Below are 8 sheets that contain selenium with their ionisation energy and effective electron mass. We computed them with LDA, using GPAW. Geometries were taken from an earlier relaxation with rev-vdW-DF2.

| crystal | form | ionisation energy (eV) | electron mass (mₑ) |
|---|---|---|---|
| PtSnSe4 | 2 layers | 5.67 | 0.5 |
| GeSnSeS | single layer | 5.04 | 0.5 |
| WTeSe | single layer | 4.93 | 0.4 |
| Ge2SeS | 2 layers | 4.91 | 0.2 |
| GeSe | single layer | 4.79 | 0.3 |
| Ge4TeSeS2 | single layer | 4.75 | 0.2 |
| SnSe | 2 layers | 4.61 | 0.1 |
| Sn2SeS | 2 layers | 4.59 | 0.2 |

Where the effective electron mass is larger, the ionisation energy is usually higher too. GeSe is an exception. Its effective electron mass is larger than that of Ge2SeS (0.3 mₑ against 0.2 mₑ), but its ionisation energy is lower (4.79 eV against 4.91 eV).